The calculations covered 7 crystals that contain aluminium. They were done in VASP with BLYP. The table records the mean nearest-neighbour distance and density for each.

| crystal | mean nearest-neighbour distance (Å) | density (g/cm³) |
|---|---|---|
| TiAl2W (P4/mmm) | 2.788 | 7.278 |
| Al2CuRh (P4mm) | 2.567 | 6.195 |
| Al5W (P6_322) | 2.779 | 5.518 |
| AlB2Sb3 (P3m1) | 2.402 | 4.923 |
| V2AlC (P6_3/mmc) | 2.223 | 4.689 |
| AlSb (zinc blende) | 2.742 | 3.891 |
| AlN (wurtzite) | 1.913 | 3.143 |

We saw a tendency in the table. Where the density was higher, the mean nearest-neighbour distance was mostly larger too. AlB2Sb3 went against this. Its density was higher than that of AlSb (4.923 g/cm³ against 3.891 g/cm³). Yet its mean nearest-neighbour distance was smaller: 2.402 Å against 2.742 Å. Of all the crystals, TiAl2W reached the largest mean nearest-neighbour distance: 2.788 Å. AlN had the smallest mean nearest-neighbour distance: 1.913 Å.